This report covers 12 crystals of space group Pmc2_1 that contain silicon. Their formation energy and lattice parameter a were obtained from PBE calculations carried out with the unnamed code.

```
crystal       formation energy (eV/atom)  a (Å)
Zr2WMoSi4Ge4                      -0.243  4.743
TaPt2Si                           -0.590  4.504
TiPtSi2                           -0.507  3.843
ZrHfSi2                           -0.880  3.798
LuNbSi2                           -0.651  3.778
ScNbSi2                           -0.730  3.730
PdPtSi2                           -0.604  3.558
Si2GeC                             0.191  3.455
Ni3PtSi4                          -0.539  3.413
Ni3IrSi4                          -0.552  3.385
Ni3PdSi4                          -0.492  3.366
NiIrSi2                           -0.598  3.319
```

The formation energy does not follow the lattice parameter a in any clear way across these crystals. The lattice parameter a of Si2GeC (3.455 Å) is very close to that of Ni3PtSi4 (3.413 Å), while the formation energy is clearly different: 0.191 eV/atom for Si2GeC and -0.539 eV/atom for Ni3PtSi4.

Of the crystals in the table, 4 contain nickel. Their mean lattice parameter a is 3.371 Å, while the others have a mean of 3.926 Å. In the lattice parameter a column the two ends are Zr2WMoSi4Ge4 and NiIrSi2: Zr2WMoSi4Ge4 has the largest lattice parameter a with 4.743 Å, and NiIrSi2 the smallest lattice parameter a with 3.319 Å.